Calculated density, formation energy, lattice parameter a and minimum direct gap of crystals of space group P3m1 that contain phosphorus

In this example we consider 7 crystals of space group P3m1 that contain phosphorus. For each of them the density, formation energy, lattice parameter a and minimum direct gap were calculated at the PBE+D3(BJ) level using CP2K 2026.2, and the results are collected in the following table.

| crystal | density (g/cm³) | formation energy (eV/atom) | a (Å) | minimum direct gap (eV) |
|---|---|---|---|---|
| GaIn2AsP2 | 4.8 | −0.242 | 4.129 | 0.321 |
| GaIn2P3 | 4.5 | −0.270 | 4.074 | 0.502 |
| Zn2PI | 4.7 | −0.380 | 4.053 | 0.794 |
| Ga3As2P | 4.9 | −0.349 | 3.969 | 0.666 |
| Al2GaInP4 | 3.5 | −0.405 | 3.918 | 1.104 |
| Al2GaAsP2 | 3.4 | −0.497 | 3.910 | 1.692 |
| Al3AsP2 | 2.9 | −0.556 | 3.907 | 2.449 |

Broadly speaking, the formation energy increases with the lattice parameter a in this set, so that a larger lattice parameter a generally means a higher formation energy. Not every crystal fits this picture. For Zn2PI the lattice parameter a is 4.053 Å, which is larger than the 3.969 Å of Ga3As2P, but for Ga3As2P the formation energy is −0.349 eV/atom, and that of Zn2PI, −0.380 eV/atom, is lower. Of the crystals in the table, GaIn2AsP2 has the largest lattice parameter a, 4.129 Å, and Al3AsP2 has the smallest, 3.907 Å.

It should be kept in mind that such calculations cannot show whether every one of these crystals can be made, and some of them exist only on paper.